Crystals of space group Pm compared by Poisson's ratio and minimum optical phonon frequency

The following values of the Poisson's ratio and minimum optical phonon frequency refer to 16 crystals of space group Pm and were obtained from PET-MAD-S 1.6 calculations performed with UPET.

| crystal | Poisson's ratio | min. optical phonon at Γ (cm⁻¹) |
|---|---|---|
| GaAuAsP | 0.38 | 35.4 |
| Cu2SeC2SN2 | 0.35 | 52.0 |
| TiVSiGe | 0.34 | 85.5 |
| Pd3PtGe4 | 0.32 | 71.9 |
| Nb3Ga3N8 | 0.31 | 85.8 |
| Hf2Ti3Mo3N8 | 0.31 | 82.6 |
| NbSiC2 | 0.30 | 85.9 |
| ScAl2GaN4 | 0.29 | 158.2 |
| Lu4AlGaIn4N10 | 0.29 | 60.3 |
| Al2In2SbAs3 | 0.28 | 52.7 |
| Zr4GeAs7 | 0.25 | 83.8 |
| Si5Ge7 | 0.24 | 64.2 |
| Zr3NbSi2Ge2 | 0.24 | 114.1 |
| ZrTiSiGe | 0.24 | 120.7 |
| Sc2Sb2Te5Se | 0.22 | 43.3 |
| Hf2Te3Se | 0.20 | 57.5 |

Within this table, the Poisson's ratio and the minimum optical phonon frequency show no clear relation to each other. The 3 crystals that contain zirconium have a mean Poisson's ratio of 0.24, against 0.29 for the remaining entries.